Recorded below are the density and maximum zone-centre phonon frequency without LO shift of 9 elemental crystals. Every value was calculated with RPBE using SIESTA.

| crystal | structure | density (g/cm³) | max. phonon at Γ, no LO shift (cm⁻¹) |
|---|---|---|---|
| Si | diamond | 2.236 | 512.4 |
| Si | R-3 | 2.507 | 466.8 |
| Li | hcp | 0.560 | 322.9 |
| Al | hcp | 2.671 | 294.5 |
| Ru | hcp | 11.986 | 240.2 |
| Pd | hcp | 11.184 | 192.8 |
| Ir | hcp | 21.579 | 189.2 |
| Ti | hcp | 4.420 | 173.7 |
| Zr | hcp | 6.306 | 148.9 |

The maximum zone-centre phonon frequency without LO shift and the density broadly run against each other: crystals whose maximum zone-centre phonon frequency without LO shift is higher mostly have a lower density. A departure from this is found for Ru and Ti. Although the maximum zone-centre phonon frequency without LO shift of Ru is higher (240.2 cm⁻¹ versus 173.7 cm⁻¹), its density is higher (11.986 g/cm³ versus 4.420 g/cm³). Another exception is found for Ir and Zr. The maximum zone-centre phonon frequency without LO shift of Ir (189.2 cm⁻¹) is higher than that of Zr (148.9 cm⁻¹), whereas the density of Ir, at 21.579 g/cm³, is higher than the 6.306 g/cm³ obtained for Zr. No crystal in the table exceeds Ir in density (21.579 g/cm³), and none falls below Li (0.560 g/cm³).